The table below contains 8 crystals that contain barium, together with their mean nearest-neighbour distance and band gap as calculated in Quantum ESPRESSO 7.5 with WC. The mean atomic mass is given by the formula of each crystal and does not come from the calculations.

<table>
<tr><th>crystal</th><th>mean nearest-neighbour distance (Å)</th><th>band gap (eV)</th><th>mean atomic mass (u)</th></tr>
<tr><td>BaF2 (fluorite)</td><td>2.6724</td><td>6.870</td><td>58.44</td></tr>
<tr><td>BaZrO3 (I4/mcm)</td><td>2.2448</td><td>3.219</td><td>55.31</td></tr>
<tr><td>BaZrO3 (cubic perovskite)</td><td>2.2671</td><td>3.161</td><td>55.31</td></tr>
<tr><td>BaZr2SnO6 (Amm2)</td><td>2.1308</td><td>3.089</td><td>53.45</td></tr>
<tr><td>Ba2ZrTiO6 (Fm-3m)</td><td>2.1695</td><td>2.425</td><td>50.97</td></tr>
<tr><td>BaSi2 (CdI2 type)</td><td>2.7037</td><td>0.000</td><td>64.50</td></tr>
<tr><td>BaVO3 (cubic perovskite)</td><td>2.1174</td><td>0.000</td><td>47.25</td></tr>
<tr><td>BaPtSi3 (I4mm)</td><td>2.6359</td><td>0.000</td><td>83.33</td></tr>
</table>

Within this table, the band gap and the mean nearest-neighbour distance appear to be unrelated.